Electron affinity, ionisation energy and minimum direct gap across films with (110) faces that contain silicon

This screening covered 10 films with (110) faces that contain silicon. Their electron affinity, ionisation energy and minimum direct gap were computed with PBEsol in GPAW and are collected in the table. The atomic positions and cell shapes had already been relaxed with PBE, not with the method used for these calculations.

| crystal | crystal structure | film | electron affinity (eV) | ionisation energy (eV) | minimum direct gap (eV) |
|---|---|---|---|---|---|
| Si(110) | diamond | 17.4 Å, H-capped | 3.857 | 4.604 | 0.748 |
| LiSi2N3(110) | Cmc2_1 | 4.6 Å | 1.990 | 5.236 | 3.448 |
| SiS2(110) | I-42d | 6.0 Å | 4.516 | 6.744 | 2.251 |
| CdSiAs2(110) | I-42d | 4.2 Å | 4.398 | 5.412 | 1.029 |
| Y2Si2O7(110) | C2/m | 16.3 Å | 2.136 | 6.348 | 4.211 |
| SiO2(110) | C222_1 | 13.2 Å | 4.924 | 6.540 | 1.615 |
| HfSiO4(110) | I4_1/amd | 11.7 Å | 3.462 | 7.909 | 4.447 |
| SiSn(110) | zinc blende | 6.4 Å, H-capped | 3.382 | 4.719 | 1.421 |
| In2Si2O7(110) | C2/m | 15.7 Å | 5.144 | 7.292 | 2.312 |
| SiC(110) | zinc blende | 15.4 Å, H-capped | 3.472 | 5.038 | 1.584 |

Crystals with a larger minimum direct gap tend to have a higher ionisation energy as well, though not without exceptions. LiSi2N3(110) goes against the trend when set beside SiO2(110). Its minimum direct gap is larger, 3.448 eV against 1.615 eV, while its ionisation energy is lower, 5.236 eV against 6.540 eV. Likewise, Y2Si2O7(110) has a larger minimum direct gap than SiS2(110) (4.211 eV and 2.251 eV), and yet the ionisation energy is lower for Y2Si2O7(110), with 6.348 eV as opposed to 6.744 eV for SiS2(110). At the two ends of the minimum direct gap range stand HfSiO4(110), at the top with 4.447 eV, and Si(110), at the bottom with 0.748 eV.